For 8 crystals that contain sulfur, we calculated the formation energy and mean nearest-neighbour distance with MACE-MPA-0+D3(BJ), using MACE. The results are collected in the table that follows. The mean atomic mass in the table is not a result of the calculations. It follows directly from the chemical formula.

```
crystal      structure  formation energy (eV/atom)  mean nearest-neighbour distance (Å)  mean atomic mass (u)
Hg5SeS4          I-4m2                       -0.20                                2.581                121.02
WSeS               R3m                       -0.76                                2.452                 98.29
CdHgS2           F-43m                       -0.44                                2.551                 94.28
Sb4Se3S3        Pmc2_1                       -0.33                                2.627                 82.01
ZnS          NiAs type                       -0.62                                2.520                 48.72
Si3GeS8          I-42m                       -0.61                                2.158                 34.45
Na2S      antifluorite                       -1.19                                2.800                 26.01
Na2S              Pnma                       -1.17                                2.743                 26.01
```

The formation energy ranges from -1.19 eV/atom for Na2S (antifluorite) up to -0.20 eV/atom for Hg5SeS4. There is a general tendency in the table for a higher mean atomic mass to go along with a higher formation energy. One exception is WSeS. Its mean atomic mass of 98.29 u is higher than the 82.01 u of Sb4Se3S3, but its formation energy, at -0.76 eV/atom, is lower than that of Sb4Se3S3, at -0.33 eV/atom. Of the crystals in the table, 3 contain selenium. Their mean formation energy is -0.43 eV/atom, against -0.81 eV/atom for the others.